For 10 crystals of space group F-43m, the Fermi velocity and net spin moment per atom were calculated with PBE using FLEUR and are given below. The geometries were taken from an earlier relaxation with PBEsol. The mean atomic mass follows from the composition and is therefore not a calculated result.

| crystal | mean Fermi velocity (×10⁵ m/s) | mean atomic mass (u) | net moment per atom (μB) |
|---|---|---|---|
| AlCoNiRu | 1.97 | 61 | 0.484 |
| AlCoNiCu | 2.32 | 52 | 0.233 |
| CuAgRhRu | 2.30 | 94 | 0.306 |
| InCoNiCu | 2.14 | 74 | 0.314 |
| InAgPdRe | 4.51 | 129 | 0.555 |
| NbFeCoSi | 2.63 | 59 | 0.492 |
| AlCu2Mo | 2.57 | 63 | 0.305 |
| Mn2PdPt | 3.03 | 103 | 1.965 |
| InFeAgPd | 4.37 | 96 | 0.775 |
| MnInNiPd | 5.69 | 84 | 1.050 |

Among the crystals listed, Mn2PdPt has the largest net spin moment per atom, at 1.965 μB, and AlCoNiCu the smallest, at 0.233 μB. Crystals with a larger net spin moment per atom tend to have a higher Fermi velocity as well. An exception is formed by AlCoNiRu and AlCoNiCu: AlCoNiRu has the larger net spin moment per atom (0.484 μB against 0.233 μB), yet its Fermi velocity is lower (1.97 ×10⁵ m/s against 2.32 ×10⁵ m/s). Likewise, InCoNiCu is found to have a larger net spin moment per atom than AlCu2Mo, 0.314 μB as opposed to 0.305 μB, while its Fermi velocity is nevertheless lower, with 2.14 ×10⁵ m/s for InCoNiCu and 2.57 ×10⁵ m/s for AlCu2Mo. For the 4 crystals that contain palladium, the mean net spin moment per atom amounts to 1.086 μB. For all others it is 0.356 μB.